# Calculated gap between filled and empty levels and maximum atomic spin moment of point defects in crystals that contain oxygen

The values below are calculated with SCAN in VASP and cover the gap between filled and empty levels and maximum atomic spin moment of 14 point defects in crystals that contain oxygen. A relaxation with PBEsol provides the crystal structures used here.

| crystal | crystal structure | defect | gap between filled and empty levels (eV) | max. spin moment of an atom (μB) |
|---|---|---|---|---|
| Al3NO3 | R-3m | N interstitial, cell of 29 atoms | 1.8 | 0.505 |
| TaVO5 | Pnma | Zr-doped, cell of 28 atoms | 0.0 | 0.244 |
| Sr2TiO4 | I4/mmm | Bi-doped, cell of 35 atoms | 0.5 | 0.230 |
| SrCaAu4O8 | I-4 | 6.25% Cl | 0.0 | 0.260 |
| LiAlO2 | R-3m | H interstitial, cell of 29 atoms | 2.7 | 0.341 |
| CdCO3 | R-3c | 25% B | 0.0 | 0.222 |
| MgO | rock salt | F interstitial, cell of 33 atoms | 2.3 | 0.626 |
| Mg3B2O6 | Pnnm | 25% Hg | 0.7 | 0.333 |
| Y2Ge2O7 | C2/m | Ti-doped, cell of 33 atoms | 0.8 | 0.880 |
| Al2GaInO6 | R3 | Zn-doped, cell of 40 atoms | 0.0 | 0.096 |
| SrTiO3 | cubic perovskite | H interstitial, cell of 41 atoms | 1.0 | 0.349 |
| Hf3TiO8 | I-42m | F interstitial, cell of 25 atoms | 1.8 | 0.475 |
| MgTiO3 | R-3 | Al-doped, cell of 40 atoms | 0.0 | 0.149 |
| Sr2HfTiO6 | I4/m | Hf vacancy, cell of 39 atoms | 0.0 | 0.404 |

The data show a broad trend in which the gap between filled and empty levels is larger where the maximum atomic spin moment is larger. Compared with the H interstitial in LiAlO2, Ti-doped Y2Ge2O7 has a larger maximum atomic spin moment (0.880 μB against 0.341 μB) but a smaller gap between filled and empty levels (0.8 eV against 2.7 eV), contrary to the trend. The largest maximum atomic spin moment belongs to Ti-doped Y2Ge2O7, with 0.880 μB. At the other end, the maximum atomic spin moment of Zn-doped Al2GaInO6 is smallest, with 0.096 μB.